## Crystals of space group Amm2: calculated band gaps

Listed below are 6 crystals of space group Amm2 together with their band gaps, as calculated with PBEsol+SOC using GPAW 26.7.0. Structural relaxation preceded these calculations and was performed with r2SCAN. The mean atomic mass in the table is not a calculated result but follows directly from the chemical formula.

```
crystal   mean atomic mass (u)  band gap (eV)
WMoSi3Ge                  72.8            0.0
Ga8As5P3                  64.1            0.8
Ga4As3P                   66.8            0.6
Al8As5P3                  42.7            1.2
PtWMoSi3                  93.2            0.0
In8As5P3                  86.6            0.0
```

When one element is exchanged for the next member further down its group, as in Al8As5P3 1.2 eV, Ga8As5P3 0.8 eV, In8As5P3 0.0 eV, the band gap drops each time. The table shows a tendency for the mean atomic mass to be lower in crystals whose band gap is larger.